Maximum shift of a host atom and gap between filled and empty levels in point defects in crystals that contain sulfur

The table lists the calculated maximum shift of a host atom and gap between filled and empty levels of 11 point defects in crystals that contain sulfur, obtained with PBE in VASP.

```
crystal     crystal structure                                               defect  max. shift of a host atom (Å)  gap between filled and empty levels (eV)
NaAg2SbS4               I-42m                  Na-on-Sb antisite, cell of 32 atoms                          0.453                                     0.000
ZnSnS3                    R3c                         Zn vacancy, cell of 29 atoms                          0.189                                     0.000
Zn3TeSeS                 P3m1  Zn vacancy (next to 3 S and 1 Se), cell of 23 atoms                          0.150                                     0.000
ZnHgS2                    R3m                  Zn-on-Hg antisite, cell of 28 atoms                          0.212                                     0.490
Tl2SnAs2S6                P-3                          S vacancy, cell of 32 atoms                          0.401                                     0.490
Mg4TeSeS2                Cmmm                         Se vacancy, cell of 31 atoms                          0.140                                     0.595
TiSn3S8                  R-3m                         Sn vacancy, cell of 23 atoms                          0.893                                     0.779
Cd4HgS5                   R3m            S vacancy (site 1 of 5), cell of 29 atoms                          0.595                                     0.791
ZnCdSeS                    Cm    Se-on-Cd antisite (site 1 of 3), cell of 36 atoms                          0.147                                     0.867
WTeS                        –            S-on-Te antisite, sheet, cell of 36 atoms                          0.118                                     1.164
ZrHfPtS6                    –            S-on-Pt antisite, sheet, cell of 36 atoms                          0.226                                     1.384
```

The 4 crystals that contain zinc have a mean gap between filled and empty levels of 0.339 eV, the others one of 0.743 eV. Across the table, gap between filled and empty levels does not follow maximum shift of a host atom in any evident way.